Density, formation energy and mean nearest-neighbour distance of crystals that contain gallium

This table holds calculated values of density, formation energy and mean nearest-neighbour distance for 13 crystals that contain gallium. The calculations used PBE and were run in VASP. The mean atomic mass listed here is derived from the formula rather than calculated.

| crystal | density (g/cm³) | formation energy (eV/atom) | mean nearest-neighbour distance (Å) | mean atomic mass (u) |
|---|---|---|---|---|
| Ga2Au (antifluorite) | 9.357 | -0.242 | 2.6865 | 112.1 |
| GaIn2BSb4 (R3m) | 5.478 | 0.187 | 2.5982 | 99.7 |
| Ga4Sb3As (Cm) | 5.249 | -0.173 | 2.5978 | 89.9 |
| Ga3In3SbAs5 (Pm) | 5.248 | -0.234 | 2.5702 | 87.5 |
| Ga4In2SbAs4P (Pm) | 5.084 | -0.260 | 2.5033 | 80.1 |
| Cr6GaPb (Pm-3) | 9.085 | 0.315 | 2.2323 | 73.6 |
| ScGaGeSe4 (I-4m2) | 5.141 | -0.697 | 2.6925 | 71.9 |
| GaCu (P3m1) | 7.553 | 0.034 | 2.6035 | 66.6 |
| V3Cr3Ga2 (Pmm2) | 7.229 | -0.123 | 2.3747 | 56.0 |
| Al5GaAs5P (Pm) | 3.655 | -0.483 | 2.4500 | 50.9 |
| Al4GaInN6 (P3m1) | 4.467 | -0.935 | 1.9256 | 31.4 |
| Sc3GaB2N6 (Cm) | 3.701 | -0.909 | 1.7671 | 25.9 |
| GaB2PN2 (P3m1) | 4.194 | -0.346 | 1.6583 | 25.1 |

The density is highest for Ga2Au at 9.357 g/cm³ and lowest for Al5GaAs5P at 3.655 g/cm³. The density and the formation energy tend to move together. Where the density is higher, the formation energy is mostly higher too.

An exception appears between Ga2Au (density 9.357 g/cm³, formation energy -0.242 eV/atom) and GaIn2BSb4 (density 5.478 g/cm³, formation energy 0.187 eV/atom). The density is higher for Ga2Au, but its formation energy is lower. Crystals that contain nitrogen (3 in the table) reach a mean density of 4.121 g/cm³, compared with 6.308 g/cm³ for the rest.